# Table of formation energy and mean nearest-neighbour distance for crystals that contain silicon

We calculated the formation energy and mean nearest-neighbour distance of 12 crystals that contain silicon with PBE. The calculations were run in VASP 6.6.1, and the results are collected in the table below. The mean atomic mass is not a result of the calculations. It follows directly from the chemical formula.

| crystal | structure | formation energy (eV/atom) | mean nearest-neighbour distance (Å) | mean atomic mass (u) |
|---|---|---|---|---|
| Pt7SiGe | P3m1 | -0.2420 | 2.5285 | 162.9 |
| TiSi2Ge4Sn | P-42m | 0.1947 | 2.4740 | 64.2 |
| Si5GeSn2 | P1 | 0.1220 | 2.4361 | 56.3 |
| Hf2Si3PbN8 | Pm | -0.7095 | 1.8429 | 54.3 |
| CoNiRu2Si8 | C2/m | -0.3667 | 2.3299 | 45.4 |
| TiNbSiC | R3m | -0.6073 | 2.2901 | 45.2 |
| Ni2Si3 | P-3m1 | -0.2319 | 2.3404 | 40.3 |
| HfSi2GeN4O2 | P1 | -1.4141 | 1.7415 | 39.5 |
| Zr3Si3N8 | P-6 | -1.0912 | 1.8428 | 33.6 |
| Si9Ge | Cm | 0.0056 | 2.3707 | 32.5 |
| SiGeCSO | Cc | -0.4949 | 1.8201 | 32.2 |
| SiO2 | fluorite | -1.5403 | 1.9845 | 20.0 |

The mean nearest-neighbour distance and the formation energy tend to go together here. Where the mean nearest-neighbour distance is larger, the formation energy is mostly higher as well. Compare SiO2 with SiGeCSO: the mean nearest-neighbour distance of SiO2 is larger (1.9845 Å against 1.8201 Å), while its formation energy is lower (-1.5403 eV/atom against -0.4949 eV/atom). This runs against the tendency. Pt7SiGe and Si5GeSn2 likewise go against the tendency. Of the two, Pt7SiGe has the larger mean nearest-neighbour distance (2.5285 Å, compared with 2.4361 Å for Si5GeSn2), and still its formation energy of -0.2420 eV/atom is lower than the 0.1220 eV/atom of Si5GeSn2. Among these crystals the mean nearest-neighbour distance is largest for Pt7SiGe and smallest for HfSi2GeN4O2, with values of 2.5285 Å and 1.7415 Å.